## Crystals that contain magnesium: elastic constant C44 and transverse speed of sound

We calculated the elastic constant C44 and transverse speed of sound of 12 crystals that contain magnesium with PET-OMat-S+D3(BJ), using UPET. The values are collected below.

| crystal | C44 (GPa) | transverse speed of sound (km/s) |
|---|---|---|
| Mg2AsI (R3m) | 5.2 | 1.66 |
| Mg3HgSe4 (P-43m) | 20.0 | 1.72 |
| MgCu2GeTe4 (I-42m) | 24.9 | 1.80 |
| Mg2AsBr (R3m) | 8.2 | 1.82 |
| Mg6Te2Se3S (P3m1) | 9.8 | 1.89 |
| Mg5TeSe4 (I-4m2) | 19.0 | 1.99 |
| Mg3Sb2 (P-3m1) | 20.6 | 2.15 |
| SrMgSe2 (R-3m) | 37.0 | 2.60 |
| CaMg2Se3 (P-3m1) | 47.7 | 3.21 |
| MgSe (rock salt) | 43.2 | 3.29 |
| Mg4ZnO5 (I4/mmm) | 127.5 | 5.16 |
| MgO (rock salt) | 143.1 | 5.97 |

MgO has the highest elastic constant C44, at 143.1 GPa. Mg2AsI has the lowest, at 5.2 GPa. The elastic constant C44 mostly follows the transverse speed of sound. A crystal whose transverse speed of sound is higher usually also has a higher elastic constant C44. Compare Mg5TeSe4 and MgCu2GeTe4: the transverse speed of sound of Mg5TeSe4 is higher (1.99 km/s against 1.80 km/s), while its elastic constant C44 of 19.0 GPa is lower than the 24.9 GPa of MgCu2GeTe4. Mg2AsBr and Mg3HgSe4 also go against the trend: Mg2AsBr has the higher transverse speed of sound (1.82 km/s against 1.72 km/s), yet its elastic constant C44 is lower than that of Mg3HgSe4 (8.2 GPa against 20.0 GPa).